This table summarises the volume per atom and band gap of 9 crystals of space group Pmn2_1 that contain oxygen. Each value comes from a PBE calculation run in VASP 6.6.1.

```
crystal  volume per atom (Å³)  band gap (eV)
SnSiO4                 10.234           1.71
HfGeO4                 11.221           1.86
CdSeO4                 14.492           1.96
TiTaO4                 11.471           0.00
ZnBi2O6                14.046           0.00
NbMoO4                 11.590           0.00
NbWO4                  11.643           0.00
TiGeO4                 10.232           1.56
ZrGeO4                 11.425           1.77
```

The band gap increases at each step along TiGeO4 1.56 eV, ZrGeO4 1.77 eV, HfGeO4 1.86 eV, in which a single element is replaced by the next one down its group. Within this set, knowing the band gap of a crystal says little about its volume per atom. For the 3 entries that contain germanium, the mean band gap comes to 1.73 eV. For all other entries it is 0.61 eV.